Listed here are 9 crystals that contain indium with their volume per atom, minimum optical phonon frequency, maximum zone-centre phonon frequency without LO shift and formation energy, all calculated with rev-vdW-DF2 using VASP.

| crystal | structure | volume per atom (Å³) | min. optical phonon at Γ (cm⁻¹) | max. phonon at Γ, no LO shift (cm⁻¹) | formation energy (eV/atom) |
|---|---|---|---|---|---|
| In2TeSe | R3m | 32.992 | 34.6 | 202.37 | -0.37 |
| GaInSe2 | R3m | 27.229 | 43.4 | 257.59 | -0.50 |
| LiIn2Sn | Heusler | 25.126 | 77.0 | 164.62 | -0.09 |
| InAuPd2 | P4/mmm | 16.707 | 95.8 | 180.03 | -0.43 |
| InCu2Au | P4/mmm | 15.544 | 49.2 | 183.43 | -0.04 |
| InNi2Au | P4/mmm | 14.555 | 95.5 | 217.57 | -0.12 |
| In2Ge2O5 | P-3m1 | 13.642 | -186.5 | 478.29 | -1.22 |
| ScInN2 | R-3m | 12.085 | 132.1 | 574.53 | -0.95 |
| LiInO2 | P4/mmm | 10.423 | -401.0 | 653.59 | -1.52 |

Of the crystals listed, InCu2Au has the highest formation energy (-0.04 eV/atom) and LiInO2 the lowest formation energy (-1.52 eV/atom). On the whole, a higher formation energy goes with a lower maximum zone-centre phonon frequency without LO shift. One departure from the tendency involves InNi2Au and InAuPd2. Although InNi2Au has the higher formation energy of the two, at -0.12 eV/atom against -0.43 eV/atom, its maximum zone-centre phonon frequency without LO shift of 217.57 cm⁻¹ is higher than the 180.03 cm⁻¹ of InAuPd2. Averaged over the 3 crystals that contain gold, the formation energy is -0.20 eV/atom. For the others the mean is -0.78 eV/atom.

By convention, the phonon frequencies tabulated here are given as negative where they are imaginary. A structure with such a frequency is not stable in this form.